## Calculated band gap, ionisation energy and electron affinity of films with (0001) faces that contain oxygen

Calculated values of band gap, ionisation energy and electron affinity are reported here for 10 films with (0001) faces that contain oxygen. All calculations used PBE as implemented in Quantum ESPRESSO 7.5. Prior to these calculations, all structures had been relaxed with PBEsol.

\begin{tabular}{lrrrrr}
\hline
crystal & crystal structure & film & band gap (eV) & ionisation energy (eV) & electron affinity (eV) \\
\hline
Al2O3(0001) & R-3c & 8.7 Å & 4.8 & 6.59 & 1.74 \\
La2O3(0001) & P-3m1 & 18.1 Å & 4.0 & 5.44 & 1.43 \\
Sc2O3(0001) & P-3m1 & 16.7 Å & 3.7 & 6.88 & 3.13 \\
GeO2(0001) & P3\_221 & 9.5 Å & 3.3 & 8.21 & 4.87 \\
AlGa3O6(0001) & – & 9 Å, Al at the surface & 3.2 & 6.83 & 3.67 \\
ScGa3O6(0001) & – & 9 Å, Sc at the surface & 2.5 & 3.84 & 1.39 \\
Y2O3(0001) & R-3c & 14.9 Å & 2.2 & 3.43 & 1.22 \\
YIn3O6(0001) & – & 10 Å, Y at the surface & 1.9 & 3.73 & 1.82 \\
SnO2(0001) & P3\_121 & 6.3 Å & 1.5 & 7.77 & 6.27 \\
AlCoO3(0001) & R-3 & 8.6 Å & 1.4 & 6.85 & 5.48 \\
\hline
\end{tabular}

Of all entries, GeO2(0001) shows the highest ionisation energy (8.21 eV) and Y2O3(0001) the lowest (3.43 eV). Where the electron affinity is larger, the ionisation energy is usually higher too. Compared with La2O3(0001), YIn3O6(0001) has a larger electron affinity (1.82 eV against 1.43 eV) but a lower ionisation energy (3.73 eV against 5.44 eV), contrary to the tendency.